### Values of minimum direct gaps in crystals that contain molybdenum

This entry gives the calculated minimum direct gaps for 12 crystals that contain molybdenum, obtained with optB88-vdW in VASP 6.6.1. Before these calculations, a relaxation with rVV10 fixed the crystal structures. The formula of each crystal fixes its mean atomic mass, so this column is not a calculated result. Whether all of these crystals can be made does not follow from such calculations. Some exist only on paper.

\begin{tabular}{lrr}
\hline
crystal & mean atomic mass (u) & minimum direct gap (eV) \\
\hline
MoO3 (P2\_1/m) & 36 & 2.699 \\
MoO3 (P2\_1/c) & 36 & 1.737 \\
MoO3 (Pnma) & 36 & 2.691 \\
WMo3O12 (Pm) & 41 & 2.334 \\
WMoO6 (Pm) & 47 & 2.354 \\
WMoO6 (P2\_1/m) & 47 & 2.167 \\
W3MoSe2S6 (P3m1) & 83 & 0.947 \\
WMoSe4 (P-3m1) & 99 & 1.156 \\
WMo3Te3Se5 (P3m1) & 104 & 0.247 \\
W3MoTeSe7 (Cm) & 111 & 1.169 \\
WMo3Te6Se2 (P3m1) & 116 & 0.881 \\
WMoTe4 (Pmmn) & 132 & 0.858 \\
\hline
\end{tabular}

MoO3 (P2_1/m) shows the largest minimum direct gap in the table, at 2.699 eV, while WMo3Te3Se5 shows the smallest minimum direct gap, at 0.247 eV. As a rule, the mean atomic mass is lower where the minimum direct gap is larger, with some exceptions. WMoO6 (Pm) runs against this trend. Its minimum direct gap is larger than that of MoO3 (P2_1/c) (2.354 eV against 1.737 eV), yet its mean atomic mass is higher (47 u against 36 u). The mean minimum direct gap is 2.330 eV for the 6 crystals that contain oxygen and 0.876 eV for all other entries.